## Computed effective electron mass and band gap of crystals that contain calcium

The data cover 9 crystals that contain calcium. Their effective electron mass and band gap were computed in FLEUR MaX-R8.1 at the LDA (VWN) level. Before these calculations, all structures were relaxed with PBE. The mean atomic mass follows directly from the formula of each crystal. Measured band gaps are usually larger than those calculated with LDA (VWN).

```
crystal,structure,mean atomic mass (u),electron mass (mₑ),band gap (eV)
Ca6BiSbN2,Fm-3m,59.92,0.15,0.4
CaMgTeSe,R3m,67.74,0.17,1.7
CaSnO3,cubic perovskite,41.36,0.20,1.2
Ca2ZrSnO6,P4/mmm,38.61,0.32,2.5
Ca4SnPbO8,P2/m,43.87,0.41,1.8
CaZrO3,cubic perovskite,35.86,0.51,3.2
CaTiO3,cubic perovskite,27.19,0.51,1.8
Ca3ZnF8,Cmmm,28.13,0.64,4.9
Ca3PbF8,Pm-3m,39.95,1.07,4.9
```

Among these crystals, the effective electron mass is largest for Ca3PbF8 (1.07 mₑ). It is smallest for Ca6BiSbN2 (0.15 mₑ). The band gap mostly rises with the effective electron mass. Crystals with a larger effective electron mass usually show a larger band gap. Against the trend, the band gap of CaTiO3 is smaller than that of Ca2ZrSnO6, at 1.8 eV against 2.5 eV. This holds although the effective electron mass of CaTiO3 is larger, at 0.51 mₑ against 0.32 mₑ.